The table lists 9 crystals that contain aluminium with their band gaps, calculated with DD-RSH-CAM in VASP. The geometries come from an earlier relaxation with PBEsol. The formula alone fixes the mean atomic mass, so this column is not a calculated result.

| crystal | band gap (eV) | mean atomic mass (u) |
|---|---|---|
| ZnAlGaO4 (Imma) | 6.7 | 32.3 |
| ZnAlAsS (R3m) | 2.4 | 49.8 |
| MgAlSbTe (R3m) | 2.1 | 75.2 |
| Zn3Al3As2PS3 (Cm) | 2.8 | 46.2 |
| ScAlIn2N4 (R3m) | 2.9 | 44.7 |
| Al3SbAs2 (Imm2) | 1.7 | 58.8 |
| ZnAlSbTe (R3m) | 2.1 | 85.4 |
| ZnAlPS (R3m) | 3.2 | 38.8 |
| MgAlGaO4 (Imma) | 7.6 | 26.4 |

Comparing any two crystals, the one with the higher mean atomic mass usually has the smaller band gap. The tendency does not hold for ZnAlSbTe and Al3SbAs2. Although ZnAlSbTe has the higher mean atomic mass, 85.4 u compared with 58.8 u, its band gap of 2.1 eV is larger than the 1.7 eV of Al3SbAs2. The band gap ranges from 1.7 eV for Al3SbAs2 to 7.6 eV for MgAlGaO4.